Values of band gap and maximum atomic spin moment were computed with HSEsol in VASP 6.6.1 for 7 crystals of four elements. They are listed below. Before the calculations, the structures were relaxed using r2SCAN. Values of the mean atomic mass follow from the composition and were not obtained from the calculations.

| crystal | band gap (eV) | max. spin moment of an atom (μB) | mean atomic mass (u) |
|---|---|---|---|
| Sr2NiWO6 (Fm-3m) | 3.732 | 1.724 | 51.4 |
| CaSc2FeO6 (R-3) | 2.874 | 2.034 | 28.2 |
| BaSc2FeO6 (R-3) | 2.825 | 2.029 | 37.9 |
| HfTiV2O8 (P1) | 1.931 | 1.022 | 38.0 |
| MnSbS2Br (C2/m) | 1.873 | 4.537 | 64.1 |
| La2NiSnO6 (P4/mmm) | 1.726 | 1.709 | 55.1 |
| AlRuBi2O6 (R-3) | 0.000 | 0.762 | 64.2 |

For most crystals in the table, a higher mean atomic mass corresponds to a smaller band gap. Sr2NiWO6 has a higher mean atomic mass than BaSc2FeO6 (51.4 u against 37.9 u), but its band gap is larger (3.732 eV against 2.825 eV). With 3.732 eV, Sr2NiWO6 has the largest band gap in the table, while AlRuBi2O6 has the smallest, 0.000 eV. Although MnSbS2Br and AlRuBi2O6 are close in mean atomic mass, at 64.1 u and 64.2 u, their band gap values of 1.873 eV and 0.000 eV are clearly different.

Calculations of this kind do not show whether all of these crystals can be made. Some of them exist only on paper.